**Calculated maximum atomic spin moment and maximum gap near the Fermi level of point defects in crystals that contain iron**

Each of the 11 point defects in crystals that contain iron in the table was calculated with PBE using GPAW, and the columns give their maximum atomic spin moment and maximum gap near the Fermi level.

| crystal | crystal structure | defect | max. spin moment of an atom (μB) | max. gap near the Fermi level (eV) |
|---|---|---|---|---|
| InFeO3 | R32 | Mn-doped, cell of 40 atoms | 3.810 | 0.7 |
| Cs2CdFeC6N6 | Fm-3m | N vacancy, cell of 31 atoms | 0.246 | 1.8 |
| FeH4Cl2O2 | C2/m | Fe vacancy, cell of 35 atoms | 3.778 | 0.6 |
| TaFeO4 | P2_1/c | O interstitial, cell of 37 atoms | 3.788 | 0.6 |
| FeS2 | Pnnm | Cl-doped, cell of 24 atoms | 0.203 | 0.3 |
| AlFeBi2O6 | R3 | O vacancy (3-fold site), cell of 29 atoms | 3.729 | 0.6 |
| ScFeO3 | R32 | Pt-doped, cell of 40 atoms | 3.966 | 0.2 |
| BiFeO3 | R3c | O vacancy, cell of 29 atoms | 3.698 | 0.3 |
| YFe3B4O12 | R32 | Co-doped, cell of 40 atoms | 4.041 | 0.4 |
| FePCl | Pmn2_1 | 25% S | 0.580 | 0.3 |
| ScFeBi2O6 | R3 | Ti-doped, cell of 40 atoms | 3.795 | 1.1 |

If the crystals are sorted by maximum gap near the Fermi level, their maximum atomic spin moment shows no clear pattern. Taking the 8 crystals that contain oxygen as one group and the rest as another, the mean maximum atomic spin moment comes to 3.826 μB and 0.343 μB.